The table below lists the maximum shift of a host atom, maximum gap near the Fermi level and defect formation energy of 17 point defects in crystals that contain cadmium, calculated with PBEsol in Quantum ESPRESSO.

\begin{tabular}{lrrrrr}
\hline
crystal & crystal structure & defect & max. shift of a host atom (Å) & max. gap near the Fermi level (eV) & defect formation energy (eV) \\
\hline
Sc2CdO4 & spinel & Sc-on-Cd antisite, cell of 28 atoms & 0.16 & 3.135 & -3.654 \\
CdSe & wurtzite & F interstitial, cell of 37 atoms & 0.29 & 0.590 & -1.538 \\
ZnCd3S4 & Cm & Zn-on-Cd antisite (site 1 of 3), cell of 32 atoms & 0.18 & 1.188 & -0.331 \\
Cd2SeS & R3m & S-on-Se antisite, cell of 28 atoms & 0.09 & 0.616 & -0.164 \\
Cd4Se3S & P-43m & S-on-Se antisite, cell of 32 atoms & 0.09 & 0.559 & -0.125 \\
In2CdSe4 & P-42m & In-on-Cd antisite, cell of 28 atoms & 0.04 & 0.760 & 0.706 \\
Ga2CdO4 & spinel & H interstitial, cell of 29 atoms & 0.43 & 1.567 & 1.356 \\
MnCdS2 & R3m & Mn vacancy, cell of 27 atoms & 0.26 & 0.278 & 1.421 \\
MgZn4CdO6 & Cm & O interstitial, cell of 25 atoms & 0.84 & 0.839 & 1.570 \\
CdZnS2 & R3m & S vacancy (next to 3 Cd and 1 Zn), cell of 27 atoms & 0.58 & 1.894 & 1.922 \\
ZnCd2SeS2 & P3m1 & Se vacancy, cell of 23 atoms & 0.56 & 1.239 & 2.099 \\
Cd3SeS2 & P31m & Se vacancy, cell of 35 atoms & 0.64 & 1.408 & 2.604 \\
MgZn2CdO4 & P3m1 & Cd interstitial, cell of 33 atoms & 1.06 & 0.266 & 2.903 \\
Zn5CdO6 & R3 & O vacancy (site 2 of 4), cell of 23 atoms & 0.45 & 0.870 & 3.184 \\
MgZnCdO3 & P3m1 & Cd vacancy, cell of 23 atoms & 0.11 & 1.393 & 3.631 \\
CaCdO2 & P4/mmm & Cd-on-Ca antisite, cell of 32 atoms & 0.02 & 0.288 & 4.019 \\
CaCdF4 & R-3m & Cd-on-Ca antisite, cell of 24 atoms & 0.00 & 3.853 & 5.405 \\
\hline
\end{tabular}

In this table, the defect formation energy and the maximum shift of a host atom show no clear relation.